Values of density, formation energy and volume per atom for crystals of space group C2/m

This table contains calculated density, formation energy and volume per atom for 18 crystals of space group C2/m. Method: PBE+D3(BJ). Code: VASP 6.6.1. The mean atomic mass is not a calculated result. It follows from the chemical formula.

```
crystal       density (g/cm³)  mean atomic mass (u)  formation energy (eV/atom)  volume per atom (Å³)
TaWSeS3                  7.96                  90.0                     −0.9437                  18.8
HfPt2S6                  7.29                  84.6                     −0.8219                  19.3
BiI                      7.07                 167.9                     −0.4994                  39.4
BiSbSe3                  7.06                 113.5                     −0.2928                  26.7
ZrHf2Se6                 7.01                 102.4                     −1.3384                  24.3
Bi2Sb4Te7Se2             6.98                 130.4                     −0.1973                  31.0
InTe                     6.59                 121.2                     −0.2702                  30.5
Sb2Te2O                  6.50                 102.9                     −0.4843                  26.3
In4Te4SeS                6.46                 108.1                     −0.2956                  27.8
NbWS4                    6.22                  67.5                     −1.0500                  18.0
Ti2Sn3Se10               5.81                  82.8                     −0.6088                  23.7
AlB3Sb4                  5.71                  68.3                      0.4158                  19.9
ZnSe3N                   5.39                  63.3                      0.2614                  19.5
YCI                      5.26                  75.9                     −1.0862                  24.0
YCBr                     4.72                  60.3                     −1.2635                  21.2
ZrHfV2S8                 4.62                  52.3                     −1.2477                  18.8
ZnCdCl4                  3.83                  53.3                     −1.1698                  23.1
GaCl3                    3.14                  44.0                     −1.1879                  23.3
```

The volume per atom is largest for BiI and smallest for NbWS4, at 39.4 Å³ and 18.0 Å³ respectively. A larger volume per atom mostly goes with a higher mean atomic mass in these crystals. A deviation: GaCl3 has volume per atom 23.3 Å³ and mean atomic mass 44.0 u, while TaWSeS3 has volume per atom 18.8 Å³ and mean atomic mass 90.0 u. Although the volume per atom of GaCl3 is larger, its mean atomic mass is lower. Within the table, the 3 crystals that contain bismuth show a mean volume per atom of 32.4 Å³, compared with 22.6 Å³ for those that do not.